For 8 crystals that contain sodium I calculated the formation energy, band gap and density of states near the Fermi level with PBEsol, using GPAW 26.7.0, and collected the results below.

| crystal | formation energy (eV/atom) | band gap (eV) | DOS within 0.2 eV of the Fermi level (states/eV per atom) |
|---|---|---|---|
| NaTa2BiO6 (Fm-3m) | −2.2219 | 0.000 | 0.351 |
| NaLaSi4 (Pmmm) | −0.2575 | 0.000 | 0.528 |
| NaTiO2 (R-3m) | −2.5180 | 0.000 | 0.486 |
| NaSr2SiCl (P4mm) | −0.7345 | 0.000 | 0.296 |
| Na6SeC (Pmmm) | 0.1703 | 0.000 | 0.297 |
| Na6ZnGa2 (R-3m) | 0.0129 | 0.000 | 0.407 |
| NaMoO3 (R-3c) | −2.0913 | 0.000 | 0.217 |
| Na6ZnSn2 (C2/m) | −0.1586 | 0.000 | 0.112 |

Of all the crystals here, NaTiO2 has the lowest formation energy, −2.5180 eV/atom, and Na6SeC the highest, 0.1703 eV/atom. Formation energy and density of states near the Fermi level don't follow each other in any obvious way here. 3 of the crystals contain oxygen. Their formation energy averages −2.2771 eV/atom, while the others come to −0.1935 eV/atom.